Here we look at 8 crystals of three elements. For each of them the table gives the formation energy, density of states near the Fermi level and volume per atom, calculated with vdW-DF-C09 in SIESTA.

| crystal | formation energy (eV/atom) | DOS within 0.2 eV of the Fermi level (states/eV per atom) | volume per atom (Å³) |
|---|---|---|---|
| SrCoO3 (cubic perovskite) | -2.172 | 0.67 | 10.8 |
| TaWO4 (I-4m2) | -2.461 | 0.22 | 11.1 |
| VMoC (P3m1) | -0.396 | 0.48 | 11.5 |
| BaReO3 (P6_3mc) | -2.270 | 0.48 | 14.9 |
| Sc3ZnO (Pm-3m) | -1.580 | 0.41 | 16.0 |
| HfMoSi (Ima2) | -0.557 | 0.57 | 16.2 |
| Ga2InCu (P4/mmm) | 0.142 | 0.41 | 17.9 |
| GePb3C2 (Imm2) | 1.177 | 0.16 | 23.1 |

Of all the crystals listed, GePb3C2 has the largest volume per atom, at 23.1 Å³. The smallest volume per atom belongs to SrCoO3, at 10.8 Å³. Crystals with a larger volume per atom tend to have a higher formation energy as well. Sc3ZnO and VMoC are one example that goes against this tendency. Sc3ZnO has the larger volume per atom (16.0 Å³ against 11.5 Å³), but its formation energy is lower: -1.580 eV/atom against -0.396 eV/atom. Among the crystals, 4 contain oxygen. Their mean volume per atom is 13.2 Å³, against 17.2 Å³ for the other crystals.